Calculated electron affinity, ionisation energy and band gap of films that contain selenium

Here are the electron affinity, ionisation energy and band gap I calculated for 16 films that contain selenium, using SCAN as implemented in VASP 6.6.1. Before these calculations, the structures were relaxed with r2SCAN.

| crystal | crystal structure | film | electron affinity (eV) | ionisation energy (eV) | band gap (eV) |
|---|---|---|---|---|---|
| ZrSeS(110) | Imma | 10.7 Å | 5.159 | 6.024 | 0.866 |
| HgSe(110) | zinc blende | 13.0 Å | 5.056 | 5.456 | 0.400 |
| TlCuSe2(110) | I-42d | 8.3 Å | 4.811 | 5.062 | 0.251 |
| ZrSiSe(100) | P4/nmm | 7.2 Å | 4.654 | 4.865 | 0.211 |
| InAgSe2(110) | I-42d | 10.7 Å | 4.609 | 5.876 | 1.267 |
| Ag3PSe4(100) | Pmn2_1 | 15.7 Å | 4.333 | 5.527 | 1.194 |
| Ag4TeSe(010) | Pc | 8.7 Å | 4.267 | 4.996 | 0.729 |
| Cs2SeBr6(111) | Fm-3m | 18.5 Å | 4.260 | 6.451 | 2.191 |
| Cd3SeS2(100) | Imm2 | 8.4 Å | 4.256 | 6.179 | 1.923 |
| Cd2HgTe2Se(11-20) | P3m1 | 6.8 Å | 4.225 | 5.449 | 1.224 |
| LiInSe2(010) | Pna2_1 | 12.6 Å | 4.061 | 6.305 | 2.244 |
| Cd2TeSe(11-20) | P3m1 | 6.7 Å | 3.845 | 5.832 | 1.987 |
| PbSe(001) | rock salt | 9.3 Å | 3.687 | 4.662 | 0.975 |
| Al2Se3(010) | Cc | 6.7 Å | 3.608 | 6.146 | 2.538 |
| MgSe(001) | rock salt | 10.9 Å | 3.007 | 5.641 | 2.634 |
| BaSe(110) | rock salt | 11.6 Å | 2.037 | 3.914 | 1.877 |

The band gap and the electron affinity broadly run against each other here, so that a larger band gap usually comes with a smaller electron affinity. Cs2SeBr6(111) and PbSe(001) go against the trend. With a band gap of 2.191 eV, Cs2SeBr6(111) lies above PbSe(001) at 0.975 eV, while its electron affinity is larger, at 4.260 eV against 3.687 eV. No crystal in the table has a band gap above that of MgSe(001), which is 2.634 eV, or below that of ZrSiSe(100), which is 0.211 eV.